# Calculated basal-plane Drude plasma energy, elastic constant C12, phonon-limited resistivity at 300 K and product of resistivity and mean free path of crystals that contain zirconium

For 9 crystals that contain zirconium, we calculated the basal-plane Drude plasma energy, elastic constant C12, phonon-limited resistivity at 300 K and product of resistivity and mean free path with r2SCAN, using the unnamed plane-wave code, and collect the results in the following table.

```
crystal           basal-plane Drude plasma energy (eV)  C12 (GPa)  resistivity from phonons at 300 K (μΩ cm)  resistivity × mean free path (×10⁻¹⁶ Ω m²)
ZrVC2 (P-6m2)                                    2.606      215.4                                      34.56                                        18.0
ZrNbN (P3m1)                                     2.844      133.1                                      30.11                                        25.9
ZrHfN2 (P-6m2)                                   3.399      151.3                                      19.88                                        14.1
Zr2PC (P-3m1)                                    3.618      106.3                                     112.17                                        14.4
ZrHfCN (P3m1)                                    3.732      155.4                                      29.35                                        14.4
ZrTaAl2 (P4/mmm)                                 5.364       59.1                                      15.36                                        11.8
ZrAlC2 (R-3m)                                    5.850      132.8                                      21.67                                         7.9
ZrHfCN (P4/mmm)                                  6.216      147.5                                      13.65                                        11.5
ZrTaC2 (P4/mmm)                                  6.345      177.6                                      20.51                                        10.0
```

Of all entries, ZrVC2 shows the highest elastic constant C12, at 215.4 GPa, while ZrTaAl2 shows the lowest elastic constant C12, at 59.1 GPa. No clear trend links the product of resistivity and mean free path to the elastic constant C12 in this table. If the table is split into the 6 crystals that contain carbon and the others, the mean elastic constant C12 is 155.8 GPa for the first group and 114.5 GPa for the second.